For 17 selenium-doped crystals, I ran PET-OMAD-S calculations in UPET 0.3.1 and collected the substitution energy, change in volume per atom and distance to the site's neighbours in the table below.

| crystal | crystal structure | defect | substitution energy (eV) | change in volume (%) | mean distance to neighbours (Å) |
|---|---|---|---|---|---|
| In8As5N3 | I-4m2 | Se-doped, cell of 32 atoms | -0.882 | 0.361 | 2.694 |
| Al5Sb2As3 | C2 | Se-doped, cell of 30 atoms | -0.971 | -1.532 | 2.578 |
| PdAs2 | Pa-3 | Se-doped, cell of 24 atoms | -0.217 | 0.404 | 2.509 |
| Ga2SbAs | P3m1 | Se-doped, cell of 36 atoms | -0.136 | 0.682 | 2.606 |
| AlGa3Sb2P2 | Cm | Se-doped, cell of 32 atoms | -0.939 | -1.032 | 2.575 |
| Cu3TeS3Cl | R3m | Se-doped, cell of 32 atoms | 1.250 | 0.040 | 2.360 |
| InTe | I4/mcm | Se-doped, +1% biaxial strain in the (001) plane, cell of 32 atoms | -0.252 | -0.411 | 2.636 |
| TeS3 | Im-3m | Se-doped, cell of 32 atoms | 0.123 | -1.165 | 2.611 |
| Al2SbAs | R3m | Se-doped, cell of 28 atoms | -1.157 | -1.818 | 2.547 |
| TaNbN | P3m1 | Se-doped, cell of 27 atoms | 4.580 | 4.354 | 2.451 |
| Ga4PN3 | P-43m | Se-doped, cell of 32 atoms | 0.086 | 4.471 | 2.448 |
| Ga5BiAs4 | Imm2 | Se-doped, cell of 30 atoms | -0.159 | 0.775 | 2.575 |
| HgCdTe2 | P-4m2 | Se-doped, cell of 32 atoms | -0.190 | -1.170 | 2.673 |
| KCu4S3 | P4/mmm | Se-doped, cell of 32 atoms | 0.295 | 0.906 | 2.406 |
| Hf2TiNb3N6 | P3m1 | Se-doped, cell of 48 atoms | 5.228 | 3.072 | 2.420 |
| Ge3N4 | Fd-3m | Se-doped, cell of 28 atoms | 3.410 | 6.017 | 2.347 |
| Ga2PN | P3m1 | Se-doped, cell of 36 atoms | -0.317 | 1.055 | 2.411 |

Se-doped Al2SbAs sits at the low end with a change in volume per atom of -1.818 %, and Se-doped Ge3N4 at the high end with 6.017 %. There is a tendency for the change in volume per atom to be larger where the substitution energy is higher.

Se-doped TeS3 and Se-doped Ga2PN go against this: the substitution energy of Se-doped TeS3 is higher (0.123 eV against -0.317 eV), yet its change in volume per atom is smaller (-1.165 % against 1.055 %). A further exception is Se-doped Cu3TeS3Cl compared with Se-doped Ga5BiAs4. Its substitution energy is higher (1.250 eV vs. -0.159 eV), while its change in volume per atom is smaller (0.040 % vs. 0.775 %). The mean change in volume per atom is 3.222 % among the 6 crystals that contain nitrogen and -0.393 % among the others. Only neutral defects are considered, with the pure elements as the source and sink of atoms.